## Gap between filled and empty levels and maximum atomic spin moment computed for aluminium vacancies

The table below lists the gap between filled and empty levels and maximum atomic spin moment of 8 aluminium vacancies, calculated with r2SCAN in VASP 6.6.1. The geometries used here come from an earlier relaxation with PBEsol.

\begin{tabular}{lrrrr}
\hline
crystal & crystal structure & defect & gap between filled and empty levels (eV) & max. spin moment of an atom (μB) \\
\hline
GaAlN2 & R-3m & Al vacancy, cell of 31 atoms & 0.0 & 0.304 \\
LiAlH4 & Cmm2 & Al vacancy, +0.75\% biaxial strain in the (110) plane, cell of 47 atoms & 2.7 & 0.255 \\
GaAl3N4 & P-43m & Al vacancy, cell of 31 atoms & 0.8 & 0.469 \\
SrAl4O7 & C2/c & Al vacancy (site 2 of 2), cell of 23 atoms & 0.5 & 0.699 \\
Al2GaInO6 & R3 & Al vacancy (site 2 of 2), cell of 39 atoms & 0.0 & 0.420 \\
Al5InN6 & Cm & Al vacancy (site 3 of 5), cell of 23 atoms & 0.1 & 0.517 \\
Al2GaN3 & P3m1 & Al vacancy (site 1 of 2), cell of 23 atoms & 0.5 & 0.542 \\
Al5GaN6 & P31m & Al vacancy (site 2 of 2), cell of 35 atoms & 0.4 & 0.474 \\
\hline
\end{tabular}

The maximum atomic spin moment ranges from 0.255 μB for the Al vacancy in LiAlH4 to 0.699 μB for the Al vacancy in SrAl4O7. Knowing the gap between filled and empty levels of a crystal in this table says little about its maximum atomic spin moment.